The minimum optical phonon frequency, maximum zone-centre phonon frequency without LO shift and mean nearest-neighbour distance reported here for 11 crystals of four elements are calculated values. I obtained them with rigid-ion Morse, as implemented in LAMMPS, and list them in the table. Unlike the other columns, the mean atomic mass is not a result of the calculations but is fixed by the formula.

```
crystal,min. optical phonon at Γ (cm⁻¹),"max. phonon at Γ, no LO shift (cm⁻¹)",mean atomic mass (u),mean nearest-neighbour distance (Å)
ZrSi2GeO8 (I-4),-63.4,1002.60,29.00,1.7007
Mg4SiSnO8 (P3m1),-64.9,887.65,26.57,1.8303
SiGeSn2O8 (Immm),-78.4,939.55,38.84,1.8738
Sc2ZrSiO7 (Cmc2_1),-149.7,1084.36,29.20,1.9024
TiZn2SiO6 (P4/mmm),-255.5,914.85,30.27,1.9704
Zr2FeCuO6 (R3),78.6,826.50,39.78,2.0112
Mg2ZrSnO6 (I4/m),-250.9,987.48,35.45,2.0883
SrSc2ZrO6 (R32),-236.9,843.17,36.48,2.0940
Ca3ZrTi2O9 (P4/mmm),30.3,1117.89,30.08,2.1014
Ca2ZrSnO6 (Pmm2),61.2,967.82,38.61,2.1359
Ba3MgSn4O12 (Pmm2),-129.3,845.61,55.16,2.1549
```

I see no systematic connection between the minimum optical phonon frequency and the mean atomic mass in these data. Of the crystals in the table, Zr2FeCuO6 has the highest minimum optical phonon frequency, 78.6 cm⁻¹, and TiZn2SiO6 has the lowest, -255.5 cm⁻¹. In the phonon table, I list imaginary frequencies as negative numbers. Any negative entry therefore indicates that the structure is not stable in this form.